# Results for crystals that contain thorium: density and volume per atom

The table lists density and volume per atom for 16 crystals that contain thorium, calculated with MACE-MPA-0 in MACE 0.3.16.

```
crystal              density (g/cm³)  volume per atom (Å³)
ThGa2C (R-3m)                   8.41                  18.9
ThBiSe (P4/nmm)                10.09                  28.5
ThZrTiO6 (Cm)                   6.04                  14.3
ThSb (rock salt)                9.07                  32.4
Th2FeN3 (Immm)                 10.87                  14.3
Th2MnN3 (Immm)                 10.81                  14.4
ThLuAl6 (P-6m2)                 5.83                  20.3
ThNi2P2 (P4/nmm)                8.97                  15.2
ThCl4 (I4_1/amd)                4.40                  28.2
ThBi (CsCl type)               11.93                  30.7
ThCo2Si2 (I4/mmm)               8.64                  15.6
ThRu2 (cubic Laves)            12.71                  18.9
Th3Tl5 (Cmcm)                  12.39                  28.8
ThCd2 (P6/mmm)                  9.83                  25.7
ThInNi (P-62m)                 10.35                  21.7
ThPbI2Br4 (Cc)                  4.91                  42.8
```

In this set, densities do not follow volumes per atom in any clear way. To get the density in g/cm³, divide the mean atomic mass (in u) by the volume per atom (in Å³) and multiply by 1.6605.